Listed are 8 crystals that contain copper with their band gap and effective electron mass, as calculated in VASP 6.6.1 with LAK. Before these calculations, the structures had been relaxed with PBE. Mean atomic masses were taken from the formulas and were not a result of the calculations.

| crystal | structure | band gap (eV) | electron mass (mₑ) | mean atomic mass (u) |
|---|---|---|---|---|
| AlInCu2O4 | P2/m | 1.4 | 0.560 | 42 |
| GaInCu2O4 | P2/m | 0.9 | 0.477 | 47 |
| InCu2BiO4 | P2/m | 1.7 | 0.587 | 64 |
| Cu4SnAs10 | R3m | 0.3 | 0.181 | 75 |
| CuBF4 | Cmcm | 2.2 | 0.775 | 25 |
| Cu3TeS3Cl | R3m | 1.1 | 0.414 | 56 |
| Al2CuAuO4 | P-6m2 | 1.5 | 0.729 | 47 |
| ScInCu2O4 | P2/m | 1.7 | 0.643 | 44 |

Of the crystals listed, CuBF4 had the largest effective electron mass, 0.775 mₑ, and Cu4SnAs10 the smallest effective electron mass, 0.181 mₑ. Where the effective electron mass was larger, the band gap was mostly larger too. Al2CuAuO4 and InCu2BiO4 did not fit the tendency. Al2CuAuO4 had the larger effective electron mass, 0.729 mₑ against 0.587 mₑ, and still the smaller band gap, 1.5 eV against 1.7 eV.